We calculated the c-axis Drude plasma energy and Young's modulus of 8 crystals of space group P4/mmm with PBE as implemented in VASP, and the table that follows reports the values obtained.

| crystal | c-axis Drude plasma energy (eV) | Young's modulus (GPa) |
|---|---|---|
| TiNbB2 | 6.1 | 309.53 |
| AgPt | 4.7 | 113.07 |
| NiIr | 6.6 | 337.18 |
| ZrHfCN | 6.4 | 438.04 |
| TaNb | 7.2 | 126.17 |
| ZrCrN2 | 5.4 | 362.55 |
| ZnNi | 7.6 | 160.81 |
| CaCuO2 | 0.6 | 158.97 |

- Across this table, the Young's modulus and the c-axis Drude plasma energy show no clear relation to each other.
- The Young's modulus spans a range from 113.07 GPa for AgPt up to 438.04 GPa for ZrHfCN.
- The comparison of ZnNi with CaCuO2 shows that a similar Young's modulus (160.81 GPa and 158.97 GPa) can go along with a distinctly different c-axis Drude plasma energy (7.6 eV and 0.6 eV).